### Point defects in crystals that contain selenium and their defect formation energy and maximum gap near the Fermi level

For 20 point defects in crystals that contain selenium, we compute the defect formation energy and maximum gap near the Fermi level with r2SCAN+D3(BJ), using VASP 6.6.1, and collect the results in the table below.

```
crystal      crystal structure                                               defect  defect formation energy (eV)  max. gap near the Fermi level (eV)
GaInSe2                   P3m1           Se vacancy (site 1 of 6), cell of 35 atoms                           3.5                                0.45
Sb4Te3Se3                  P-1           Se vacancy (3-fold site), cell of 29 atoms                           1.6                                0.25
GaIn3Se3S                 P3m1                          S vacancy, cell of 31 atoms                           2.9                                0.61
SbSeI                     Pnma                     F interstitial, cell of 25 atoms                          -1.7                                0.92
Zr2TiSe4S2                P3m1                     F interstitial, cell of 37 atoms                          -1.9                                0.37
W2Mo2Se7S                   Pm           Se vacancy (site 4 of 7), cell of 23 atoms                           3.2                                0.59
WMoSe4                    Pmmn                   W-on-Mo antisite, cell of 24 atoms                           0.4                                1.03
HfSeS                   P2_1/m                         Se vacancy, cell of 23 atoms                           3.9                                1.52
GeSn3Se4S4               P-3m1  Sn vacancy (next to 3 S and 3 Se), cell of 35 atoms                           2.2                                0.51
Mo4Se5S3                    Cm     Se-on-S antisite (site 1 of 3), cell of 24 atoms                           0.5                                0.94
Sb4Te5Se                  C2/m           Te vacancy (site 1 of 3), cell of 29 atoms                           1.5                                0.32
Zr3Se4S2                 P-3m1   Se-on-Zr antisite (next to 6 Se), cell of 36 atoms                           5.7                                0.74
WTeSe                   P6_3mc                  Te-on-Se antisite, cell of 24 atoms                           0.8                                0.91
Ga8Se5S3                  P3m1           Se vacancy (site 4 of 5), cell of 47 atoms                           3.0                                0.79
Mo2TeSe2S                 P3m1                     F interstitial, cell of 25 atoms                          -0.3                                0.31
Bi3SbTe4Se2                R3m           Se vacancy (site 2 of 2), cell of 29 atoms                           1.9                                0.31
Ga2In2TeSe3                R3m                    Ga interstitial, cell of 33 atoms                           1.5                                0.57
WSeS                        Pm           Se vacancy (site 3 of 4), cell of 23 atoms                           3.1                                0.69
Bi2SeO5                   Aem2                    Xe interstitial, cell of 33 atoms                           3.7                                3.07
BiSb3Te3Se3                R3m          Se vacancy (next to 6 Sb), cell of 29 atoms                           2.0                                0.39
```

The Xe interstitial in Bi2SeO5 has the largest maximum gap near the Fermi level in the table (3.07 eV), and the Se vacancy in Sb4Te3Se3 has the smallest maximum gap near the Fermi level (0.25 eV). Sorting the crystals by maximum gap near the Fermi level does not bring the defect formation energy into any clear order. For the maximum gap near the Fermi level, we find a mean of 1.26 eV among the 3 crystals that contain bismuth and a mean of 0.68 eV among the others.

The defect energies assume neutral defects and atoms exchanged with the pure elements.